**Maximum atomic spin moment, degree of spin polarisation near the Fermi level and density of states near the Fermi level of crystals of space group P-62m, calculated values**

Using PBE in CP2K 2026.2, we calculated the maximum atomic spin moment, degree of spin polarisation near the Fermi level and density of states near the Fermi level of 12 crystals of space group P-62m, which the table below summarizes.

```
crystal      max. spin moment of an atom (μB)  degree of spin polarisation (%)  DOS within 0.2 eV of the Fermi level (states/eV per atom)
TiFeAs                                   1.57                                0                                                       0.53
Ti3Co3Si2Ge                              0.05                                2                                                       0.78
PdRuSi                                   0.23                                7                                                       0.92
MnCuP                                    3.23                                9                                                       0.59
Hf3Co3Si2Ge                              0.38                                9                                                       0.59
MnPtP                                    3.68                               12                                                       0.64
ZrFeP                                    1.49                               18                                                       0.45
CoMoGe                                   0.95                               20                                                       0.84
MnAuP                                    4.33                               27                                                       0.73
MnAgP                                    4.48                               30                                                       0.70
ScFeGe                                   2.37                               44                                                       0.94
MnCoP                                    3.03                               55                                                       0.46
```

The density of states near the Fermi level and the maximum atomic spin moment show no clear relation in this set. Separating the 6 crystals that contain phosphorus from the rest gives a mean density of states near the Fermi level of 0.59 states/eV per atom for this group and 0.77 states/eV per atom for the remainder.